### A table of crystals that contain tungsten with mean nearest-neighbour distance, formation energy, density of states near the Fermi level and density

The mean nearest-neighbour distance, formation energy, density of states near the Fermi level and density below are computed values. We got them with revPBE in SIESTA, for 17 crystals that contain tungsten.

\begin{tabular}{lrrrrr}
\hline
crystal & structure & mean nearest-neighbour distance (Å) & formation energy (eV/atom) & DOS within 0.2 eV of the Fermi level (states/eV per atom) & density (g/cm³) \\
\hline
Zr2Nb2WC5 & R-3m & 2.264 & -0.598 & 0.3 & 8.552 \\
Ta2WN3 & R32 & 2.229 & -0.848 & 0.4 & 15.002 \\
TiWC2 & P4/mmm & 2.171 & -0.487 & 0.4 & 10.220 \\
TaWSiN & Pmm2 & 2.315 & -0.185 & 0.4 & 12.485 \\
WP & WC type & 2.478 & -0.382 & 0.4 & 12.011 \\
TaWC2 & P4/mmm & 2.217 & -0.224 & 0.4 & 14.742 \\
Ti2W2Si3Ge & Pmm2 & 2.632 & -0.217 & 0.4 & 8.423 \\
WMoSiN & Pmm2 & 2.285 & -0.103 & 0.4 & 10.227 \\
NbWMo2 & P2/m & 2.772 & -0.067 & 0.5 & 11.729 \\
Ta2WN3 & P-62m & 2.075 & -0.905 & 0.5 & 14.110 \\
NbWO4 & Cmmm & 2.015 & -2.130 & 0.5 & 8.007 \\
WMo & Cmmm & 2.757 & -0.008 & 0.5 & 14.375 \\
NbW & CsCl type & 2.820 & -0.038 & 0.7 & 13.314 \\
VWC2 & P-3m1 & 2.161 & -0.117 & 0.7 & 10.564 \\
HfWO4 & Cmmm & 2.054 & -2.438 & 0.8 & 9.526 \\
ReW & CsCl type & 2.737 & 0.085 & 0.9 & 19.460 \\
NiW & CsCl type & 2.611 & 0.345 & 1.5 & 14.696 \\
\hline
\end{tabular}

Which crystal has the largest mean nearest-neighbour distance? That's NbW, at 2.820 Å. The smallest belongs to NbWO4, at 2.015 Å. Put the mean nearest-neighbour distance next to the formation energy. Mostly, when one goes up, so does the other. The trend isn't perfect. Compare Zr2Nb2WC5 with VWC2. Mean nearest-neighbour distance: 2.264 Å and 2.161 Å. Formation energy: -0.598 eV/atom and -0.117 eV/atom. So Zr2Nb2WC5 has the larger mean nearest-neighbour distance, but its formation energy is lower. Ta2WN3 (P-62m) and HfWO4 have nearly equal mean nearest-neighbour distances, 2.075 Å and 2.054 Å. Their formation energies differ clearly, -0.905 eV/atom and -2.438 eV/atom.